**Defect formation energy and maximum shift of a host atom for point defects in crystals that contain nitrogen**

Calculated values of defect formation energy and maximum shift of a host atom for 18 point defects in crystals that contain nitrogen follow. Method: PBE. Program: VASP.

```
crystal     crystal structure                                                                               defect  defect formation energy (eV)  max. shift of a host atom (Å)
Ta2WMoN4                P-6m2                                                   Ta-on-W antisite, cell of 32 atoms                         -1.99                           0.02
ZrHf3CN3                 I4mm                                                          C vacancy, cell of 31 atoms                          2.04                           0.06
Al3Ga2InN6                 Cm                                    Al-on-Ga antisite (site 2 of 2), cell of 36 atoms                         -1.89                           0.06
GaAlN2                   P3m1                                    Al-on-Ga antisite (site 2 of 3), cell of 48 atoms                         -1.88                           0.06
MgGeN2                   R-3m                                                         Mg vacancy, cell of 27 atoms                          4.95                           0.07
ZrHf3N4                  Cmmm                                           Hf vacancy (site 1 of 2), cell of 31 atoms                          2.00                           0.10
BN                   wurtzite                                                          N vacancy, cell of 47 atoms                          7.73                           0.11
Zr3AlN                   Cmcm                                          Zr vacancy (15-fold site), cell of 29 atoms                          3.49                           0.14
HfMoCN                   P3m1                                                          C vacancy, cell of 35 atoms                          0.87                           0.14
TaNbN2                     Cm                                           Nb vacancy (site 1 of 2), cell of 23 atoms                          3.16                           0.16
TiWN2                      Cm                                           Ti vacancy (site 1 of 2), cell of 23 atoms                          3.28                           0.17
CaN2                   I4/mmm                                                     H interstitial, cell of 25 atoms                          0.86                           0.18
AlGaPN                    R3m                                                   P-on-Al antisite, cell of 28 atoms                          1.73                           0.20
AlIn7N8                 P-42m                                                     H interstitial, cell of 33 atoms                          0.74                           0.23
Al2GaN3                  P3m1                                           Al vacancy (site 1 of 4), cell of 47 atoms                          8.74                           0.23
AlBN2                      Cm  Al vacancy (5-fold site), −0.5% biaxial strain in the (001) plane, cell of 31 atoms                          5.37                           0.55
ZnSnN2                  P-6m2                                                     O interstitial, cell of 33 atoms                         -0.23                           0.57
Hf4CS2N                 P-3m1                                                     B interstitial, cell of 33 atoms                          1.72                           1.36
```

No clear relation between the defect formation energy and the maximum shift of a host atom is seen in this table. The defect formation energy of the P-on-Al antisite in AlGaPN and of the B interstitial in Hf4CS2N is almost equal, 1.73 eV against 1.72 eV. The maximum shift of a host atom is not: 0.20 Å against 1.36 Å.

Defects are neutral. Energies refer to atoms exchanged with the pure elements.